Calculated lattice parameter b, volume per atom and formation energy of crystals of space group Fmmm that contain boron

Here I report calculated lattice parameter b, volume per atom and formation energy for 11 crystals of space group Fmmm that contain boron. All values come from PBE calculations carried out in VASP.

| crystal | b (Å) | volume per atom (Å³) | formation energy (eV/atom) |
|---|---|---|---|
| Tb3Ni8B6 | 8.646 | 11.2 | -0.448 |
| MnFeB | 7.138 | 9.0 | -0.330 |
| La3Ni8B6 | 9.603 | 12.3 | -0.344 |
| La3Co8Si4B2 | 9.358 | 14.1 | -0.559 |
| FeMoB | 7.486 | 10.9 | -0.187 |
| FeCoB | 7.030 | 8.8 | -0.281 |
| TiReB | 7.636 | 11.8 | -0.597 |
| Ca2Co2Rh3B4 | 9.781 | 12.8 | -0.509 |
| Sm3Fe4Ru4B6 | 9.745 | 13.0 | -0.383 |
| Y3Mn8B6 | 9.311 | 12.1 | -0.327 |
| FeNiB | 7.049 | 8.9 | -0.254 |

In terms of volume per atom, La3Co8Si4B2 (14.1 Å³) and FeCoB (8.8 Å³) mark the two ends of the set. As a rule, though not without exceptions, the crystals with a larger lattice parameter b are also those whose volume per atom is larger. An exception: Ca2Co2Rh3B4 has a larger lattice parameter b than La3Co8Si4B2 (9.781 Å against 9.358 Å), yet its volume per atom of 12.8 Å³ is smaller than the 14.1 Å³ of La3Co8Si4B2.

Measured volumes are usually slightly smaller than those from PBE, so measured densities are usually slightly higher.